Crystals of three elements: bulk modulus, Poisson's ratio, minimum optical phonon frequency and longitudinal speed of sound

None of the values below were measured. The bulk modulus, Poisson's ratio, minimum optical phonon frequency and longitudinal speed of sound of these 14 crystals of three elements were calculated with PET-OMat-S in UPET.

```
crystal,structure,bulk modulus (GPa),Poisson's ratio,min. optical phonon at Γ (cm⁻¹),longitudinal speed of sound (km/s)
TiNb4Ru5,P4/mmm,222,0.3732,-37,5.6
AuIrSe2,R-3m,92,0.3605,64,3.6
NiPtW2,Pmmm,257,0.3480,76,4.6
TiVC,P3m1,174,0.3456,234,7.0
Cd7HgSe8,P3m1,44,0.3423,16,3.4
CoNiB2,Amm2,275,0.3081,227,7.7
Ta2ZnO6,P4_2/mnm,182,0.3079,30,6.0
Ni3PtRu4,P4/mmm,248,0.3023,103,5.7
NiRuGe2,Pmc2_1,158,0.2974,98,5.4
GePb3C2,Cm,58,0.2809,28,3.4
Hf3WSi8,Amm2,132,0.2779,71,5.2
ScVSi2,Pmc2_1,126,0.2326,140,7.6
Y4InN5,Immm,149,0.2279,84,6.7
CrFe10W,Cm,132,0.2102,85,5.1
```

TiVC tops the list for minimum optical phonon frequency with 234 cm⁻¹, while TiNb4Ru5 comes last with −37 cm⁻¹. As a rule, minimum optical phonon frequency and longitudinal speed of sound rise together in this table. Not every pair fits. With a minimum optical phonon frequency of 85 cm⁻¹, CrFe10W is ahead of Ta2ZnO6 at 30 cm⁻¹, but its longitudinal speed of sound of 5.1 km/s is lower than the 6.0 km/s of Ta2ZnO6.

Where a frequency in this table carries a minus sign, it stands for an imaginary frequency. That is the signal that this arrangement of atoms is not a stable one.